Each row of the table is one of 8 films that contain nitrogen, with its ionisation energy and electron affinity as obtained from PBE calculations in SIESTA 5.4.2. Before these calculations, the structures had been relaxed with a different method, r2SCAN.

| crystal | crystal structure | film | ionisation energy (eV) | electron affinity (eV) |
|---|---|---|---|---|
| Sr4CoCuN4(100) | C2/m | 18.6 Å | 1.31 | 1.21 |
| YN(110) | rock salt | 10.3 Å | 2.46 | 1.91 |
| YSc2In2N5(010) | Imm2 | 4.6 Å | 3.71 | 2.60 |
| Sc2InN3(010) | Immm | 6.9 Å | 3.79 | 2.63 |
| Sc4InN5(110) | I4/mmm | 9.1 Å | 3.62 | 2.75 |
| KNO3(11-20) | R3m | 8.3 Å | 5.78 | 2.79 |
| AlBN2(010) | Cm | 5.3 Å | 4.95 | 3.00 |
| ScIn2N3(100) | Cmc2_1 | 16.0 Å | 5.28 | 4.03 |

The highest ionisation energy in the table belongs to KNO3(11-20) (5.78 eV), and the lowest to Sr4CoCuN4(100) (1.31 eV). As a general tendency, the ionisation energy and the electron affinity rise together: crystals whose ionisation energy is higher usually have a larger electron affinity. Sc4InN5(110) and YSc2In2N5(010) are one counterexample. The ionisation energy of YSc2In2N5(010) (3.71 eV) is higher than that of Sc4InN5(110) (3.62 eV), but the electron affinity of YSc2In2N5(010) (2.60 eV) is smaller than that of Sc4InN5(110) (2.75 eV).